**A table of films with (100) faces with surface energy and work function**

The table below has 19 films with (100) faces in it. The columns are surface energy and work function. None of it is measured. It all comes from PBEsol runs in SIESTA 5.4.2.

| crystal | crystal structure | film | surface energy (J/m²) | work function (eV) |
|---|---|---|---|---|
| CoNiSi4(100) | P4/nmm | 5.6 Å | 1.9 | 4.816 |
| Pt2SiGe(100) | Pmn2_1 | 7.3 Å | 1.7 | 4.755 |
| MoP2(100) | C2/m | 7.4 Å | 1.8 | 4.698 |
| PdPtSi2(100) | Pmn2_1 | 5.3 Å | 1.8 | 4.690 |
| GaNi2As(100) | Pmn2_1 | 6.9 Å | 1.7 | 4.602 |
| RuAsN(100) | Pmn2_1 | 4.2 Å | 1.8 | 4.510 |
| YCuAsP(100) | P4/nmm | 5.7 Å | 1.6 | 4.236 |
| TiGa3(100) | I4/mmm | 5.6 Å | 1.7 | 4.196 |
| YNi2B2C(100) | I4/mmm | 3.5 Å | 2.6 | 4.124 |
| Mn2CrSe3(100) | Immm | 7.4 Å | 0.8 | 4.114 |
| AuSn2Pb2(100) | Aea2 | 10.4 Å | 0.6 | 3.946 |
| ZnCu2(100) | I4/mmm | 3.9 Å | 2.1 | 3.936 |
| InAgBi(100) | Imm2 | 6.4 Å | 0.5 | 3.771 |
| LaAgSb2(100) | P4/nmm | 8.8 Å | 1.1 | 3.728 |
| NbAl2Ni(100) | I-4m2 | 3.8 Å | 2.0 | 3.680 |
| LaCoCuGe2(100) | I-4m2 | 8.3 Å | 1.5 | 3.497 |
| TiCu(100) | P4/nmm | 4.6 Å | 2.5 | 3.148 |
| TiSi(100) | Pnma | 9.7 Å | 2.7 | 2.741 |
| Sc4AlN5(100) | C2/m | 9.0 Å | 3.8 | 2.736 |

Compare the surface energy with the work function. There's no clear pattern in this table. Mean work function: 3.362 eV for the 3 crystals that contain titanium, 4.115 eV for the others. Which crystal has the largest work function? That's CoNiSi4(100), at 4.816 eV. The smallest belongs to Sc4AlN5(100), at 2.736 eV.